**Crystals of space group Imm2 and their effective hole mass and formation energy**

For 11 crystals of space group Imm2, the table gives the effective hole mass and formation energy. The calculations used PBEsol as implemented in Quantum ESPRESSO 7.5. Mean atomic masses are taken from the formulas, not from the calculations.

```json
[
  {"crystal": "TaNbFe2O8", "hole mass (mₑ)": 2.273, "formation energy (eV/atom)": -2.127, "mean atomic mass (u)": 42.79},
  {"crystal": "HfTiSi2O8", "hole mass (mₑ)": 1.649, "formation energy (eV/atom)": -2.959, "mean atomic mass (u)": 34.21},
  {"crystal": "AgAu3Bi4O8", "hole mass (mₑ)": 1.648, "formation energy (eV/atom)": -0.740, "mean atomic mass (u)": 103.92},
  {"crystal": "ZrSi2GeO8", "hole mass (mₑ)": 1.592, "formation energy (eV/atom)": -2.555, "mean atomic mass (u)": 29.00},
  {"crystal": "Mg4Cd3O7", "hole mass (mₑ)": 1.452, "formation energy (eV/atom)": -1.936, "mean atomic mass (u)": 39.03},
  {"crystal": "CaTi2PbO6", "hole mass (mₑ)": 1.378, "formation energy (eV/atom)": -2.814, "mean atomic mass (u)": 43.90},
  {"crystal": "Sc3AlN4", "hole mass (mₑ)": 0.380, "formation energy (eV/atom)": -1.749, "mean atomic mass (u)": 27.23},
  {"crystal": "Al2GaAs2P", "hole mass (mₑ)": 0.252, "formation energy (eV/atom)": -0.428, "mean atomic mass (u)": 50.75},
  {"crystal": "Al3In2As3P2", "hole mass (mₑ)": 0.194, "formation energy (eV/atom)": -0.357, "mean atomic mass (u)": 59.73},
  {"crystal": "Al2GaSb2P", "hole mass (mₑ)": 0.157, "formation energy (eV/atom)": -0.205, "mean atomic mass (u)": 66.36},
  {"crystal": "Ga2In3AsP4", "hole mass (mₑ)": 0.116, "formation energy (eV/atom)": -0.252, "mean atomic mass (u)": 68.27}
]
```

The formation energy tends to be lower in crystals whose effective hole mass is larger. The tendency does not hold for AgAu3Bi4O8 and CaTi2PbO6. Although the effective hole mass of AgAu3Bi4O8 is larger (1.648 mₑ against 1.378 mₑ), its formation energy is higher (-0.740 eV/atom against -2.814 eV/atom).

With almost equal effective hole masses (1.649 mₑ and 1.648 mₑ), HfTiSi2O8 and AgAu3Bi4O8 still differ in formation energy: -2.959 eV/atom against -0.740 eV/atom. The 6 crystals that contain oxygen have a mean effective hole mass of 1.665 mₑ. The others have a mean of 0.220 mₑ.